None of the numbers in this table were measured. They are the density and volume per atom of 10 crystals of space group P3m1 that contain phosphorus, computed with PET-OMAD-S in UPET. The mean atomic mass was not computed in the calculations but derived from the formula.

\begin{tabular}{lrrr}
\hline
crystal & density (g/cm³) & mean atomic mass (u) & volume per atom (Å³) \\
\hline
In4Sb3P & 5.5 & 107 & 32.16 \\
Al4Bi2SbP & 5.0 & 85 & 27.98 \\
AlInSbP & 4.6 & 74 & 26.76 \\
Al2Ga4Sb3P3 & 4.5 & 66 & 24.29 \\
AlGaSbP & 4.3 & 62 & 24.14 \\
OsPbAsP & 8.8 & 126 & 23.67 \\
AlIn4BP6 & 4.3 & 57 & 22.23 \\
AlTlPt4P3I3 & 9.7 & 124 & 21.22 \\
Al2Ga3InP6 & 3.7 & 47 & 21.08 \\
AlGa7P8 & 3.9 & 48 & 20.16 \\
\hline
\end{tabular}

No crystal here exceeds AlTlPt4P3I3 in density, which reaches 9.7 g/cm³, and none falls below Al2Ga3InP6, at 3.7 g/cm³. Crystals with a higher mean atomic mass tend to have a higher density as well. Compare OsPbAsP and AlTlPt4P3I3: the mean atomic mass is higher for OsPbAsP (126 u, against 124 u), while the density is lower (8.8 g/cm³, against 9.7 g/cm³). Why is OsPbAsP less dense than AlTlPt4P3I3 despite its heavier atoms? The difference in volume per atom, 23.67 Å³ against 21.22 Å³, accounts for it fully. The 4 crystals that contain gallium have a mean density of 4.1 g/cm³, while the rest average 6.3 g/cm³.